Calculated density of states near the Fermi level and maximum atomic spin moment of point defects in crystals that contain gallium

Here I report calculated density of states near the Fermi level and maximum atomic spin moment for 6 point defects in crystals that contain gallium. All values come from PBE calculations carried out in the unnamed plane-wave code.

| crystal | crystal structure | defect | DOS within 0.4 eV of the Fermi level (states/eV per atom) | max. spin moment of an atom (μB) |
|---|---|---|---|---|
| GaNi | CsCl type | Mn-doped, cell of 32 atoms | 0.509 | 1.81 |
| GaInCuO4 | R3m | Ga vacancy, cell of 27 atoms | 0.307 | 0.66 |
| V3Mn3Ga2N2 | P-4m2 | Mn-on-Ga antisite (next to 4 Mn and 8 V), cell of 40 atoms | 0.936 | 2.35 |
| AlGaFeCo | P4mm | Zn-doped, cell of 32 atoms | 0.778 | 1.02 |
| YGa5Co | P4/mmm | Co-on-Ga antisite (12-fold site), cell of 28 atoms | 0.420 | 1.19 |
| Ga4FeAgSe8 | C2 | Br-doped, cell of 28 atoms | 0.276 | 3.26 |

I find no clear relation between the maximum atomic spin moment and the density of states near the Fermi level in this set. Of all entries, the Mn-on-Ga antisite in V3Mn3Ga2N2 has the highest density of states near the Fermi level (0.936 states/eV per atom) and Br-doped Ga4FeAgSe8 the lowest (0.276 states/eV per atom).